Calculated minimum direct gaps of crystals that contain lead

This table collects calculated minimum direct gaps for 7 crystals that contain lead. The calculations were carried out in Quantum ESPRESSO with LDA. All structures had first been relaxed with r2SCAN+rVV10, and these relaxed structures were then used for the calculations. The column for mean atomic mass follows from the formula alone and did not need any calculation.

```
crystal,structure,minimum direct gap (eV),mean atomic mass (u)
Pb2OF2,C2/m,2.7,94
PbO,P6_3mc,1.9,112
CdPbO2,P4/nmm,1.6,88
GePb5O8,P-1,2.3,88
ZnCdPb2O4,P4mm,1.5,82
MgCdPb2O4,P4mm,1.6,77
ZnPbO2,P4mm,0.9,76
```

Looking at the minimum direct gap, the two ends of the range are Pb2OF2 at 2.7 eV and ZnPbO2 at 0.9 eV. There is a general tendency for the minimum direct gap to be larger where the mean atomic mass is higher. PbO goes against this. Its mean atomic mass is higher than that of Pb2OF2 (112 u against 94 u), yet its minimum direct gap is smaller (1.9 eV against 2.7 eV).